VASP calculations at the rev-vdW-DF2 level gave the minimum direct gaps of 12 crystals that contain molybdenum shown in the table. Before the calculations, the structures were relaxed using PBE+D3(BJ). The mean atomic mass given in the table is obtained from the formula, not from the calculations.

| crystal | structure | mean atomic mass (u) | minimum direct gap (eV) |
|---|---|---|---|
| WMoSeS3 | P3m1 | 75.8 | 1.16 |
| WMo3S8 | Cm | 60.7 | 1.51 |
| W2Mo2Se3S5 | P3m1 | 79.7 | 0.51 |
| Mo2SeS3 | C2/m | 61.2 | 1.39 |
| W3MoSe6S2 | Pm | 98.8 | 1.10 |
| W2Mo2SeS7 | Pm | 71.9 | 1.35 |
| Mo2TeSeS2 | P3m1 | 77.1 | 1.28 |
| MoSeS | P-6m2 | 69.0 | 0.91 |
| MoAsBr | R3m | 83.6 | 0.78 |
| WMoSe2S2 | P-6m2 | 83.6 | 0.72 |
| MoSeS | P3m1 | 69.0 | 1.09 |
| MoSeS | C2/m | 69.0 | 1.33 |

The minimum direct gap and the mean atomic mass tend to change in opposite directions: crystals with a larger minimum direct gap mostly have a lower mean atomic mass. The trend is broken by Mo2TeSeS2 and MoSeS (P-6m2). With 1.28 eV, Mo2TeSeS2 has a larger minimum direct gap than MoSeS (P-6m2) with 0.91 eV, but the mean atomic mass of Mo2TeSeS2 (77.1 u) is higher than that of MoSeS (P-6m2) (69.0 u). W3MoSe6S2 and W2Mo2Se3S5 form another exception. Although W3MoSe6S2 has a larger minimum direct gap than W2Mo2Se3S5 (1.10 eV and 0.51 eV), the mean atomic mass of W3MoSe6S2 (98.8 u) is higher than that of W2Mo2Se3S5 (79.7 u).